Results for crystals of space group P6/mmm that contain nickel: elastic constant C44, Poisson's ratio and lattice parameter c

This table collects 7 crystals of space group P6/mmm that contain nickel. Their elastic constant C44, Poisson's ratio and lattice parameter c were calculated with VASP at the PBEsol level.

| crystal | C44 (GPa) | Poisson's ratio | c (Å) |
|---|---|---|---|
| NiSn | 55 | 0.313 | 4.242 |
| In2Ni3Sb | 51 | 0.328 | 4.362 |
| In2Ni3Sn | 51 | 0.307 | 4.370 |
| InNi | 49 | 0.292 | 4.306 |
| In2Ni3Ag | 41 | 0.346 | 4.299 |
| In2Ni3Au | 39 | 0.341 | 4.337 |
| NiPd | 38 | 0.352 | 4.173 |

Of all entries, InNi has the lowest Poisson's ratio and NiPd the highest, at 0.292 and 0.352 respectively. Crystals with a higher elastic constant C44 tend to have a lower Poisson's ratio, though not in every case. An example that goes the other way: the elastic constant C44 of NiSn (55 GPa) is higher than that of InNi (49 GPa), and still NiSn has a higher Poisson's ratio, 0.313 compared with 0.292.